Calculated density, volume per atom and formation energy of crystals of four elements

The density, volume per atom and formation energy of 9 crystals of four elements appear in the table that follows. They come from calculations with PBE, carried out in CP2K.

```
crystal              density (g/cm³)  volume per atom (Å³)  formation energy (eV/atom)
ZrHfGe2O8 (P422)               7.126                10.543                       -2.49
ZrHfMo4N6 (P3m1)               9.533                10.706                       -0.76
HfTi2SnO8 (P2)                 5.518                13.063                       -2.73
Ba2TiSnO6 (P4/mmm)             6.327                14.100                       -2.57
YAlIn2N4 (Pm)                  5.502                15.148                       -0.60
ZrSiGe2O8 (P3)                 2.756                19.714                       -2.17
Hf2Sn2SeS7 (P1)                5.812                21.377                       -0.81
Sc2ZrAs2S2 (Pmmm)              4.368                21.456                       -1.36
Sr2Zr2Sb3Cl3 (Amm2)            4.335                31.770                       -1.17
```

Of all the crystals listed, Sr2Zr2Sb3Cl3 has the largest volume per atom (31.770 Å³) and ZrHfGe2O8 the smallest (10.543 Å³). Crystals with a higher density tend, on the whole, to have a smaller volume per atom.

Compare Hf2Sn2SeS7 with YAlIn2N4. The density of Hf2Sn2SeS7 is higher (5.812 g/cm³ against 5.502 g/cm³), while its volume per atom is larger (21.377 Å³ against 15.148 Å³). The atoms of Hf2Sn2SeS7 are heavier on average than those of YAlIn2N4, at 75 u against 50 u. Since density is the mean atomic mass divided by the volume per atom, that is the whole reason Hf2Sn2SeS7 is the denser, even though its volume per atom is larger. It should be borne in mind that such calculations cannot tell us whether every one of these crystals can be made. Some exist only on paper.